**Crystals of space group P3m1 that contain oxygen: bulk modulus and elastic constant C33**

This table holds calculated values of bulk modulus and elastic constant C33 for 7 crystals of space group P3m1 that contain oxygen. The calculations used PET-OMat-S and were run in UPET 0.3.1.

| crystal | bulk modulus (GPa) | C33 (GPa) |
|---|---|---|
| Mg4SiGeO8 | 108 | 316.99 |
| MgCdCo2O4 | 108 | 169.75 |
| MgHgO2 | 90 | 211.27 |
| Mg2ZnCdO4 | 109 | 172.16 |
| MnZnCd2O4 | 100 | 148.44 |
| MgCu3O4 | 131 | 193.80 |
| MgCoO2 | 120 | 146.82 |

- We find no clear link between the bulk modulus and the elastic constant C33 for this set of crystals.
- At the top of the bulk modulus range stands MgCu3O4 with 131 GPa. At the bottom stands MgHgO2 with 90 GPa.
- Mg4SiGeO8 and Mg2ZnCdO4 have nearly the same bulk modulus, 108 GPa and 109 GPa, but clearly different elastic constants C33, 316.99 GPa and 172.16 GPa.